Table of electron affinity and band gap, films that contain tellurium

This table holds calculated electron affinity and band gap for 7 films that contain tellurium. The calculations used r2SCAN as implemented in the unnamed plane-wave code. All structures had been relaxed with PBE prior to the calculations.

| crystal | crystal structure | film | electron affinity (eV) | band gap (eV) |
|---|---|---|---|---|
| PdTe2(001) | Pa-3 | 6.8 Å | 4.79 | 0.267 |
| LiGaTe2(11-20) | R3m | 19.8 Å | 4.75 | 0.567 |
| AuGe2SbTe5(11-20) | P3m1 | 8.6 Å | 4.37 | 0.462 |
| ZnCdTeSe(11-20) | R3m | 19.7 Å | 4.23 | 1.454 |
| HgTe(10-10) | P3_221 | 5.5 Å | 4.11 | 0.422 |
| Cd2HgTe2Se(010) | Imm2 | 6.9 Å | 4.08 | 1.365 |
| AlAgTe2(11-20) | R-3m | 4.1 Å | 3.32 | 2.508 |

A larger electron affinity mostly goes with a smaller band gap in this table. Compare LiGaTe2(11-20) and HgTe(10-10): electron affinity 4.75 eV against 4.11 eV, band gap 0.567 eV against 0.422 eV. Despite the larger electron affinity, LiGaTe2(11-20) has the larger band gap. The largest band gap belongs to AlAgTe2(11-20), at 2.508 eV. The smallest band gap belongs to PdTe2(001), at 0.267 eV.